Results for crystals of space group Amm2: band gaps

For 11 crystals of space group Amm2, band gaps were calculated with B3LYP using VASP 6.6.1. The results are given below. Relaxation of the structures had been done separately with PBE. Mean atomic masses are derived from the formulas, not from the calculations.

```
crystal     band gap (eV)  mean atomic mass (u)
La4Se3S2O2          2.285                    81
HfSnPb2O6           3.937                    81
HfTiPb2O6           3.867                    74
Ba2TiSnO6           3.693                    54
KZr2BiO6            5.203                    53
Ba2ZrTiO6           4.601                    51
BaTiO3              4.122                    47
Li2NbBiO6           2.086                    41
KLaTi2O6            3.858                    37
SrTiO3              3.784                    37
KScZr2O6            5.348                    36
```

KScZr2O6 has the largest band gap, at 5.348 eV. Li2NbBiO6 has the smallest, at 2.086 eV. No clear relation between band gap and mean atomic mass is seen in this table. HfTiPb2O6 and KLaTi2O6 have nearly the same band gap (3.867 eV and 3.858 eV) but clearly different mean atomic masses (74 u and 37 u).